# Results for crystals of space group R-3m: transverse speed of sound, density and elastic constant C44

For 13 crystals of space group R-3m, the transverse speed of sound, density and elastic constant C44 were calculated with PET-OMat-S using UPET, and the results are given below.

```
crystal      transverse speed of sound (km/s)  density (g/cm³)  C44 (GPa)
Li4SeS                                  3.451              2.3      27.19
Mg3AlSi8                                3.948              2.3      29.24
LiTiS2                                  3.606              3.1      33.43
Sc4C3                                   3.565              3.2      53.81
Li2Cr3SO8                               4.204              3.8      72.04
Cs2ZrZn3F12                             2.160              4.0      16.92
NaAsSe2                                 2.292              4.5      21.47
ScVC2                                   5.691              4.7     173.20
SiSn4                                   2.137              5.0      20.34
Y2CN                                    3.685              5.4      84.45
NiO                                     3.696              6.6     100.49
TiPbN2                                  3.019              8.8      58.26
FeCoPt2                                 2.455             15.2      74.71
```

Where the elastic constant C44 is higher, the transverse speed of sound is usually higher too. Against this tendency, FeCoPt2 combines a higher elastic constant C44 than Mg3AlSi8 (74.71 GPa against 29.24 GPa) with a transverse speed of sound that is lower (2.455 km/s against 3.948 km/s). The highest transverse speed of sound in the table belongs to ScVC2 (5.691 km/s), the lowest to SiSn4 (2.137 km/s). For the 3 crystals that contain carbon, the mean transverse speed of sound comes to 4.314 km/s. The remaining crystals average 3.097 km/s.